### Computed effective hole mass and band gap across crystals that contain silicon

This table gathers calculated values of effective hole mass and band gap for 6 crystals that contain silicon. The calculations used r2SCAN+rVV10 and were run in the unnamed code. The geometries used here come from earlier relaxations with PBEsol. The mean atomic mass is not a calculated result but follows directly from the formula.

\begin{tabular}{lrrrr}
\hline
crystal & structure & mean atomic mass (u) & hole mass (mₑ) & band gap (eV) \\
\hline
HfTiSi4N8 & Pm & 32.20 & 1.294 & 2.29 \\
HfSi4CN8 & Pm & 29.64 & 1.231 & 2.03 \\
SiGe9 & R3m & 68.18 & 0.072 & 0.51 \\
Si3GePbC5 & R3m & 42.41 & 0.571 & 0.38 \\
Si3Ge6Sn & Cm & 63.87 & 0.111 & 0.36 \\
Si2Ge2PbC5 & R3m & 46.87 & 0.481 & 0.36 \\
\hline
\end{tabular}

The mean atomic mass and the effective hole mass broadly move in opposite directions: where the mean atomic mass is higher, the effective hole mass is mostly smaller. Compare HfTiSi4N8 and HfSi4CN8: the mean atomic mass is higher for HfTiSi4N8 (32.20 u against 29.64 u), while the effective hole mass of HfTiSi4N8 is larger (1.294 mₑ against 1.231 mₑ).